Density, formation energy and minimum direct gap of crystals that contain sulfur

Below you'll find 12 crystals that contain sulfur with their density, formation energy and minimum direct gap. These are calculated values. The method was optB88-vdW, run in CP2K 2026.2. Unlike the other columns, the mean atomic mass is fixed by the formula.

```
crystal	structure	density (g/cm³)	formation energy (eV/atom)	minimum direct gap (eV)	mean atomic mass (u)
CsLaS2	R-3m	4.3	-2.137	2.57	84.0
Ba3SnS4	Pm-3m	4.3	-1.917	1.20	82.4
Lu2CdS4	spinel	5.7	-1.914	1.10	84.4
BaHfS3	P3m1	5.4	-1.854	1.67	82.4
Hf2SeS3	P3m1	6.3	-1.768	1.38	88.7
SrS3	Aea2	3.0	-1.300	0.90	46.0
MoSeS	R3m	5.8	-0.848	1.51	69.0
HfSn2Se3S3	Cm	5.4	-0.745	0.63	83.2
ZnHgPb6S8	P2/m	6.8	-0.667	0.94	110.4
Pb4Te2SeS	P2/m	7.6	-0.558	0.65	149.4
WTeS	P6_3mc	8.6	-0.441	1.41	114.5
PtSn3Se3S5	Pm	5.5	-0.435	0.58	79.0
```

WTeS has the highest density in the table, at 8.6 g/cm³. SrS3 has the lowest, at 3.0 g/cm³. Crystals with a higher density mostly have a higher mean atomic mass as well. It is a tendency, not a strict rule. MoSeS is one case that doesn't fit. Its density of 5.8 g/cm³ is higher than the 4.3 g/cm³ of CsLaS2. Its mean atomic mass of 69.0 u is lower than the 84.0 u of CsLaS2. CsLaS2 has the heavier atoms, yet it is the less dense of the two. Its atoms take up more room. The volume per atom is 32.6 Å³ for CsLaS2 and 19.9 Å³ for MoSeS. Density is mean atomic mass over volume per atom, so the larger volume decides it.